### Mean nearest-neighbour distance and band gap, crystals that contain oxygen

The table lists mean nearest-neighbour distance and band gap for 20 crystals that contain oxygen. All values are calculated with vdW-DF3-opt2 in Quantum ESPRESSO.

<table>
<tr><th>crystal</th><th>structure</th><th>mean nearest-neighbour distance (Å)</th><th>band gap (eV)</th></tr>
<tr><td>SrRu2O6</td><td>P-31m</td><td>2.00</td><td>0.0</td></tr>
<tr><td>SrTiO3</td><td>I4/mcm</td><td>2.10</td><td>2.0</td></tr>
<tr><td>AlBiO3</td><td>R3c</td><td>1.98</td><td>2.8</td></tr>
<tr><td>IrRuO4</td><td>I4_1md</td><td>1.96</td><td>0.0</td></tr>
<tr><td>BiO2</td><td>C2/c</td><td>2.13</td><td>1.1</td></tr>
<tr><td>CaCu2O2</td><td>I4_1/amd</td><td>1.93</td><td>1.4</td></tr>
<tr><td>NbO2</td><td>I4_1/a</td><td>1.96</td><td>0.4</td></tr>
<tr><td>Ba3Zr2PbO9</td><td>P-3m1</td><td>2.27</td><td>2.7</td></tr>
<tr><td>ZrO2</td><td>Pca2_1</td><td>2.07</td><td>3.8</td></tr>
<tr><td>RuO2</td><td>rutile</td><td>1.94</td><td>0.0</td></tr>
<tr><td>AgNbO3</td><td>P4mm</td><td>2.07</td><td>1.5</td></tr>
<tr><td>IrO2</td><td>rutile</td><td>1.97</td><td>0.0</td></tr>
<tr><td>KAs4ClO6</td><td>P6/mmm</td><td>2.09</td><td>3.2</td></tr>
<tr><td>Cu2O</td><td>Cmcm</td><td>1.87</td><td>0.5</td></tr>
<tr><td>ScAlO3</td><td>R3c</td><td>1.92</td><td>4.7</td></tr>
<tr><td>BaSr3CaO5</td><td>Cm</td><td>2.47</td><td>2.6</td></tr>
<tr><td>Ge2N2O</td><td>Cmc2_1</td><td>1.80</td><td>2.6</td></tr>
<tr><td>CdSn3O4</td><td>Amm2</td><td>2.19</td><td>0.0</td></tr>
<tr><td>NaNbO3</td><td>P4mm</td><td>2.04</td><td>1.7</td></tr>
<tr><td>ZnO</td><td>rock salt</td><td>2.15</td><td>0.8</td></tr>
</table>

Here, knowing band gap says little about mean nearest-neighbour distance. Mean nearest-neighbour distance ranges from 1.80 Å for Ge2N2O to 2.47 Å for BaSr3CaO5. The calculations leave open whether every crystal here can be made. Some are known only on paper.